The table below lists the density and volume per atom of 9 crystals of three elements, as calculated with optPBE-vdW in VASP. The mean atomic mass is included for reference. It is obtained from the formula and does not depend on the calculations.

```
crystal          structure  mean atomic mass (u)  density (g/cm³)  volume per atom (Å³)
La2AsN              P4/nmm                  91.7            6.019                25.296
Mg5CdTe6              P31m                  83.3            3.969                34.847
TaBiO4                P2/c                  75.7            9.095                13.813
HfNbN2            P6_3/mmc                  74.9           10.979                11.321
KTaO3     cubic perovskite                  53.6            6.788                13.115
Ti6SiGe2             P-62m                  51.2            5.205                16.324
Ni3IrSi8             Pm-3m                  49.4            5.802                14.143
VCdO3               I4/mcm                  42.3            6.379                11.003
GaCuO2                R-3m                  41.3            5.977                11.478
```

The largest volume per atom in the table belongs to Mg5CdTe6 (34.847 Å³), the smallest to VCdO3 (11.003 Å³). On the whole, density and volume per atom move in opposite directions across the table, although individual crystals depart from this. One departure from the trend concerns La2AsN and Ni3IrSi8. With a density of 6.019 g/cm³, La2AsN lies above Ni3IrSi8 at 5.802 g/cm³, but its volume per atom, 25.296 Å³, is larger than that of Ni3IrSi8, 14.143 Å³. Since density is the mean atomic mass divided by the volume per atom, the greater mean atomic mass of La2AsN (91.7 u, against 49.4 u for Ni3IrSi8) more than offsets its larger volume per atom and makes it the denser crystal. Averaged over the 4 crystals that contain oxygen, the volume per atom is 12.352 Å³. For the remaining crystals the mean is 20.386 Å³.